## Computed minimum direct gap and maximum zone-centre phonon frequency without LO shift of selected crystals of three elements

For 12 crystals of three elements, the minimum direct gap and maximum zone-centre phonon frequency without LO shift were calculated with GAM using VASP 6.6.1, and the results are given below.

| crystal | structure | minimum direct gap (eV) | max. phonon at Γ, no LO shift (cm⁻¹) |
|---|---|---|---|
| ZnSnO3 | I4/mcm | 0.548 | 850.15 |
| SrB2C2 | I4/mcm | 0.655 | 1260.32 |
| AlWO4 | C2/m | 1.222 | 836.56 |
| Mg6Se5S | C2/m | 1.952 | 310.50 |
| AlCuS2 | P6_3/mmc | 2.028 | 462.98 |
| AlAgO2 | P6_3/mmc | 2.192 | 732.66 |
| CuPN2 | I-42d | 2.504 | 1038.71 |
| SrCa2Te3 | P-3m1 | 2.597 | 199.43 |
| AgPN2 | I-42d | 2.788 | 1097.84 |
| SrCa2Se3 | P-3m1 | 2.945 | 230.97 |
| SrCa2S3 | P-3m1 | 3.342 | 300.26 |
| NaPN2 | I-42d | 4.974 | 1107.99 |

No clear connection between the maximum zone-centre phonon frequency without LO shift and the minimum direct gap can be seen in this table. The 3 crystals that contain phosphorus have a mean minimum direct gap of 3.422 eV, while the others have one of 1.942 eV. For SrCa2S3 3.342 eV, SrCa2Se3 2.945 eV, SrCa2Te3 2.597 eV, one element goes down its group from crystal to crystal, and each step lowers the minimum direct gap. A similar maximum zone-centre phonon frequency without LO shift does not mean a similar minimum direct gap here: AgPN2 and NaPN2 have 1097.84 cm⁻¹ and 1107.99 cm⁻¹, but 2.788 eV and 4.974 eV.